Listed below are the band gaps of 8 crystals that contain oxygen, as calculated using LC-ωPBE and the VASP 6.6.1 code. Structural relaxation had been carried out beforehand using HSE06. The mean atomic mass listed in the table follows from the composition and requires no calculation.

```
crystal     structure  mean atomic mass (u)  band gap (eV)
ZnSiO3            R3c                  28.3          11.69
ZnGeO3            R3c                  37.2           9.35
Sr3CaO4         Pm-3m                  45.9          10.29
Sr3NiO4         Pm-3m                  48.2           7.40
SrSnO3           Imma                  50.9           9.04
BaSr3O4         Pm-3m                  58.0           9.26
Rb2K2Br2O      I4/mmm                  60.7           7.38
Cs2Rb2Br2O     I4/mmm                  87.5           6.53
```

- The data indicate an inverse tendency: where the mean atomic mass is higher, the band gap is mostly smaller.
- One departure from the trend involves BaSr3O4 and Sr3NiO4: BaSr3O4 has the higher mean atomic mass of the two (58.0 u versus 48.2 u) but the larger band gap (9.26 eV versus 7.40 eV).
- The largest band gap in the table is that of ZnSiO3, at 11.69 eV, whereas Cs2Rb2Br2O, at 6.53 eV, has the smallest.